We begin with a table of 16 crystals of space group Cm and their mean nearest-neighbour distance, Debye temperature and shear modulus. The values come from calculations with Stillinger-Weber, carried out in LAMMPS.

```
crystal	mean nearest-neighbour distance (Å)	elastic Debye temperature (K)	shear modulus (GPa)
Zn3CdHg2Te6	2.6892	179	18.69
Cd4Te2SeS	2.6433	226	25.25
ZnCdHg4Te3Se3	2.6374	173	19.08
Cd6Te3SeS2	2.6185	231	26.09
Hg4TeSe2S	2.6085	163	18.08
ZnHg3Te2Se2	2.6059	166	17.98
Cd4TeSeS2	2.5802	263	31.14
Zn5Te4Se	2.5696	233	24.73
Cd2SeS	2.5521	289	36.07
Hg4SeS3	2.5471	192	22.70
ZnHg3Se4	2.5462	186	21.07
Zn7Hg2Te6S3	2.5229	233	25.90
Zn3CdHg2Se6	2.5064	227	25.90
Zn2Cd9HgS12	2.4603	316	37.93
Zn4HgSe2S3	2.4010	271	27.95
Zn3CdHg2S6	2.3865	281	31.34
```

Of all the crystals listed, Zn2Cd9HgS12 has the highest shear modulus, at 37.93 GPa. The lowest shear modulus belongs to ZnHg3Te2Se2, at 17.98 GPa. Crystals with a higher Debye temperature tend to have a higher shear modulus as well. Zn5Te4Se and Zn3CdHg2Se6 are one example that goes against this tendency. Zn5Te4Se has the higher Debye temperature (233 K against 227 K), but its shear modulus is lower: 24.73 GPa against 25.90 GPa.